Below are 9 crystals of space group Pmn2_1. Their mean nearest-neighbour distance and density were computed at the PBEsol level with Quantum ESPRESSO 7.5. The calculations do not produce the mean atomic mass. That value is fixed by the composition of each crystal.

```
crystal	mean nearest-neighbour distance (Å)	density (g/cm³)	mean atomic mass (u)
FeCoB2	1.9499	7.423	34.1
NbHN	1.9803	6.510	36.0
Ga2AsN	2.0815	5.826	57.1
Ni4SiGe	2.3230	8.405	55.9
Pt4SiGe	2.4037	16.384	146.8
Pd4SiGe	2.4183	10.099	87.7
TiAl2Ni	2.5870	4.785	40.1
HgCdTe2	2.8191	6.816	142.1
CdPbSe2	2.8191	7.551	119.4
```

A tendency appears when we sort by the mean atomic mass. As the mean atomic mass becomes higher, the mean nearest-neighbour distance mostly becomes larger. Ga2AsN and TiAl2Ni run against this tendency. Although Ga2AsN has the higher mean atomic mass (57.1 u, compared with 40.1 u for TiAl2Ni), its mean nearest-neighbour distance of 2.0815 Å is smaller than the 2.5870 Å of TiAl2Ni. Look at Ni4SiGe 2.3230 Å, Pd4SiGe 2.4183 Å, Pt4SiGe 2.4037 Å. The crystals differ only in one element, which descends its group. The mean nearest-neighbour distance neither rises nor falls all the way.